The numbers in this table are calculated, not measured: band gap, density and volume per atom for 14 crystals that contain lead, from PBEsol runs in VASP 6.6.1. For the mean atomic mass, the formula is all we need, so it isn't a result of the calculations.

\begin{tabular}{lrrrr}
\hline
crystal & band gap (eV) & mean atomic mass (u) & density (g/cm³) & volume per atom (Å³) \\
\hline
PbO2 (fluorite) & 0.0 & 80 & 10.47 & 12.6 \\
PbO2 (I4\_1/amd) & 0.0 & 80 & 8.20 & 16.1 \\
Sr2PbSe3 (Cmmm) & 1.8 & 103 & 5.19 & 33.0 \\
HgPbBr6 (Fm-3m) & 0.0 & 111 & 4.43 & 41.6 \\
PbO (zinc blende) & 0.3 & 112 & 8.57 & 21.6 \\
CsPbBr3 (cubic perovskite) & 1.4 & 116 & 4.73 & 40.7 \\
PbS (Cmcm) & 1.1 & 120 & 7.89 & 25.2 \\
PbS (CsCl type) & 0.0 & 120 & 8.66 & 22.9 \\
Sn2PbSb4 (P1) & 0.0 & 133 & 7.34 & 30.1 \\
PbSe (WC type) & 0.0 & 143 & 8.29 & 28.7 \\
PbSe (P4/nmm) & 0.2 & 143 & 8.63 & 27.5 \\
PbSe (rock salt) & 0.2 & 143 & 8.35 & 28.4 \\
Pb2Se (Pn-3m) & 0.0 & 164 & 6.23 & 43.8 \\
PbTe (Imm2) & 0.4 & 167 & 5.94 & 46.8 \\
\hline
\end{tabular}

The volume per atom of PbTe is largest in the table at 46.8 Å³, while that of PbO2 (fluorite) is smallest at 12.6 Å³. Roughly speaking, density runs against volume per atom: a larger volume per atom mostly goes with a lower density. PbSe (P4/nmm) and PbO2 (I4_1/amd) don't fit this. The volume per atom of PbSe (P4/nmm) is larger (27.5 Å³ vs. 16.1 Å³), but its density of 8.63 g/cm³ is higher than the 8.20 g/cm³ of PbO2 (I4_1/amd). Although the atoms of PbSe (P4/nmm) take up more room than those of PbO2 (I4_1/amd), PbSe (P4/nmm) is the denser one. Its mean atomic mass is 143 u compared with 80 u, and that more than makes up for the larger volume.